The following table gives ionisation energy and minimum direct gap for 12 films with (010) faces. The values were obtained from PBE0@PBE calculations performed with GPAW. The geometries were not optimised in these runs but taken from relaxations performed with PBE.

| crystal | crystal structure | film | ionisation energy (eV) | minimum direct gap (eV) |
|---|---|---|---|---|
| Ga2Se3(010) | – | 12 Å, Se at the surface | 6.42 | 2.846 |
| LiInSe2(010) | Pna2_1 | 17.1 Å | 7.05 | 3.258 |
| Al3BP4(010) | Cm | 3.7 Å | 6.61 | 3.411 |
| GaAlN2(010) | Cm | 4.8 Å | 6.72 | 3.521 |
| BaSeS(010) | Cc | 4.9 Å | 6.32 | 3.532 |
| HfSiO4(010) | Cmmm | 13.1 Å | 8.91 | 4.260 |
| Si2N2O(010) | Cmc2_1 | 11.1 Å | 7.91 | 5.405 |
| TaNbO5(010) | Cm | 7.7 Å | 8.10 | 5.720 |
| YTaO4(010) | C2/c | 16.6 Å | 8.74 | 6.234 |
| MgBe3O4(010) | Cm | 7.1 Å | 7.58 | 6.289 |
| CaF2(010) | – | 8 Å, F at the surface | 10.18 | 8.719 |
| YF3(010) | Pnma | 10.4 Å | 11.37 | 10.243 |

Among the crystals listed, YF3(010) has the largest minimum direct gap (10.243 eV) and Ga2Se3(010) the smallest (2.846 eV). As a rule, though not without exception, the crystals with a higher ionisation energy also show a larger minimum direct gap. The tendency does not hold for HfSiO4(010) and MgBe3O4(010). Although HfSiO4(010) has a higher ionisation energy (8.91 eV, against 7.58 eV for MgBe3O4(010)), its minimum direct gap of 4.260 eV is smaller than the 6.289 eV of MgBe3O4(010). Separating the table into the 3 crystals that contain selenium and the rest gives mean values of minimum direct gap of 3.212 eV and 5.978 eV, respectively.